Crystals of space group P-6m2: calculated mean nearest-neighbour distance, Fermi velocity and density

We calculated the mean nearest-neighbour distance, Fermi velocity and density of 7 crystals of space group P-6m2 with PBE, using VASP, and collect the results in the table below. The mean atomic mass listed in the table is not a calculated quantity but follows directly from the chemical formula.

| crystal | mean atomic mass (u) | mean nearest-neighbour distance (Å) | mean Fermi velocity (×10⁵ m/s) | density (g/cm³) |
|---|---|---|---|---|
| AlBC | 17 | 1.965 | 9.97 | 2.82 |
| LaZnGa | 91 | 2.846 | 3.24 | 6.44 |
| LaGaIn | 108 | 2.915 | 4.88 | 6.62 |
| TaWSi2 | 105 | 2.565 | 4.61 | 11.20 |
| GaIr2Sb | 144 | 2.633 | 7.29 | 13.03 |
| GaIr2As | 132 | 2.555 | 7.43 | 13.16 |
| GaIr2Bi | 166 | 2.645 | 5.97 | 14.14 |

For the majority of entries, a crystal whose mean nearest-neighbour distance is larger than that of another has a lower Fermi velocity. This trend is not without exceptions. GaIr2Bi has a larger mean nearest-neighbour distance than TaWSi2 (2.645 Å against 2.565 Å), yet its Fermi velocity is higher (5.97 ×10⁵ m/s against 4.61 ×10⁵ m/s). TaWSi2 and GaIr2As have nearly the same mean nearest-neighbour distance (2.565 Å and 2.555 Å) but clearly different values of the Fermi velocity (4.61 ×10⁵ m/s and 7.43 ×10⁵ m/s). The highest Fermi velocity in the table belongs to AlBC (9.97 ×10⁵ m/s) and the lowest Fermi velocity to LaZnGa (3.24 ×10⁵ m/s).